In this table you will find 10 crystals of space group Pmmm that contain platinum. I computed their volume per atom, density of states near the Fermi level and lattice parameter c with AM05, running VASP 6.6.1. I have included the mean atomic mass, but it was not calculated in the same sense as the other columns. It comes from the formula alone.

| crystal | volume per atom (Å³) | DOS within 0.2 eV of the Fermi level (states/eV per atom) | mean atomic mass (u) | c (Å) |
|---|---|---|---|---|
| AlNiAgPt | 13.71 | 0.27 | 97.2 | 3.970 |
| InCuAgPt | 15.69 | 0.37 | 120.3 | 4.087 |
| CuPt3 | 14.15 | 1.33 | 162.2 | 5.406 |
| MnCoNiPt | 11.79 | 1.23 | 91.9 | 3.661 |
| MnNiPdPt | 13.16 | 0.98 | 103.8 | 3.806 |
| AlCuAgPt | 14.13 | 0.37 | 98.4 | 4.083 |
| TiPtSi2 | 13.81 | 0.54 | 74.8 | 4.107 |
| AlAgPtRh | 14.52 | 0.77 | 108.2 | 4.025 |
| MnFeNiPt | 12.03 | 1.27 | 91.1 | 3.668 |
| NbPtSi2 | 14.31 | 0.57 | 86.0 | 4.226 |

The lattice parameter c ranges from 3.661 Å for MnCoNiPt up to 5.406 Å for CuPt3. On the whole, crystals with a larger volume per atom also have a larger lattice parameter c, though the rule is not strict. Compare InCuAgPt and CuPt3. The volume per atom is 15.69 Å³ for InCuAgPt and 14.15 Å³ for CuPt3, the lattice parameter c 4.087 Å and 5.406 Å. Here the crystal with the larger volume per atom has the smaller lattice parameter c, contrary to the trend. If I average the lattice parameter c over the 3 crystals that contain copper, I get 4.525 Å. For the rest the mean is 3.923 Å.